The table below lists the mean nearest-neighbour distance, formation energy and density of 11 crystals that contain tin, all calculated with PBEsol in VASP.

```
crystal     structure  mean nearest-neighbour distance (Å)  formation energy (eV/atom)  density (g/cm³)
InAgSn           Imm2                                 3.03                       0.037             8.41
Mg2CdSnSe4     P4/mmm                                 2.77                      -0.812             5.47
Si6GeSnO16         C2                                 1.64                      -2.537             2.78
Ti5SnN6          C2/m                                 2.13                      -1.371             6.20
SnO2           P6_422                                 1.93                      -1.293             3.68
Mg2HfSnO6        I4/m                                 2.08                      -2.428             6.14
ZrGe2SnO6        I4mm                                 2.06                      -1.807             5.55
SiGe5Sn2          R3m                                 2.51                       0.062             5.18
InAg3Au3Sn      P-6m2                                 2.90                      -0.089            13.18
Ag2Pd7Sn3        P3m1                                 2.72                      -0.395            11.25
CuAgPtSn        F-43m                                 2.75                      -0.136            12.59
```

The two ends of the range in formation energy are marked by SiGe5Sn2, with 0.062 eV/atom, and by Si6GeSnO16, with -2.537 eV/atom. On the whole, the mean nearest-neighbour distance follows the formation energy, with crystals of higher formation energy mostly showing a larger mean nearest-neighbour distance. Comparing SiGe5Sn2 with Mg2CdSnSe4 shows a departure from the tendency: SiGe5Sn2 has the higher formation energy (0.062 eV/atom versus -0.812 eV/atom) but the smaller mean nearest-neighbour distance (2.51 Å versus 2.77 Å). Taking the 4 crystals that contain oxygen as one group, their mean formation energy comes to -2.016 eV/atom, against -0.386 eV/atom for all other crystals in the table.